For 9 crystals of space group P-6m2, the mean nearest-neighbour distance and formation energy given below were calculated with PET-OMAD-S using UPET 0.3.1. Unlike the other columns, the mean atomic mass comes directly from the formula, not from the calculations.

| crystal | mean atomic mass (u) | mean nearest-neighbour distance (Å) | formation energy (eV/atom) |
|---|---|---|---|
| InAu2Sn | 157 | 2.7972 | -0.219 |
| Zr3Hf | 113 | 3.1229 | -0.001 |
| TiTaRu2 | 108 | 2.6173 | -0.148 |
| La2Ru6SiGe3 | 94 | 2.5821 | -0.472 |
| Ta3VN4 | 81 | 2.1663 | -1.335 |
| Y2TlP3 | 79 | 2.8046 | -0.800 |
| LiMg4As3 | 41 | 2.6534 | -0.383 |
| Ti4AlGaC2 | 39 | 2.2779 | -0.797 |
| Li7Mg | 9 | 3.0459 | -0.015 |

The largest mean nearest-neighbour distance belongs to Zr3Hf, at 3.1229 Å. The smallest belongs to Ta3VN4, at 2.1663 Å. A higher formation energy tends to go with a larger mean nearest-neighbour distance in this table. The tendency does not hold for TiTaRu2 and Y2TlP3. Although TiTaRu2 has the higher formation energy, -0.148 eV/atom compared with -0.800 eV/atom, its mean nearest-neighbour distance of 2.6173 Å is smaller than the 2.8046 Å of Y2TlP3.